This table gives calculated values of the mean nearest-neighbour distance, density of states at the Fermi level and density for 8 crystals of two elements. The calculations used AM05 as implemented in SIESTA 5.4.2. The mean atomic mass requires no calculation beyond the formula, so it is not a computed result.

\begin{tabular}{lrrrrr}
\hline
crystal & structure & mean nearest-neighbour distance (Å) & DOS at the Fermi level (states/eV per atom) & density (g/cm³) & mean atomic mass (u) \\
\hline
NiSi & Pmmn & 2.3474 & 0.272 & 6.441 & 43.39 \\
BaSi & Cmcm & 2.9250 & 0.327 & 4.511 & 82.71 \\
CaAg5 & P6/mmm & 2.8562 & 0.392 & 7.823 & 96.57 \\
SrAg5 & P6/mmm & 2.8906 & 0.411 & 8.214 & 104.50 \\
YAg5 & P6/mmm & 2.8199 & 0.488 & 8.759 & 104.71 \\
BaGe & Cmcm & 3.0318 & 0.312 & 5.403 & 104.98 \\
LaAg5 & P6/mmm & 2.8679 & 0.524 & 9.042 & 113.04 \\
BaPb & Cmcm & 3.3918 & 0.353 & 7.049 & 172.26 \\
\hline
\end{tabular}

Crystals with a higher density of states at the Fermi level tend to have a higher density as well. One counterexample is BaSi, whose density of states at the Fermi level of 0.327 states/eV per atom is higher than that of NiSi (0.272 states/eV per atom), although its density, 4.511 g/cm³, is lower than the 6.441 g/cm³ of NiSi. The 4 crystals that contain silver have a mean density of states at the Fermi level of 0.454 states/eV per atom, compared with 0.316 states/eV per atom for the others. Of the crystals in the table, LaAg5 has the highest density of states at the Fermi level at 0.524 states/eV per atom, and NiSi has the lowest, at 0.272 states/eV per atom.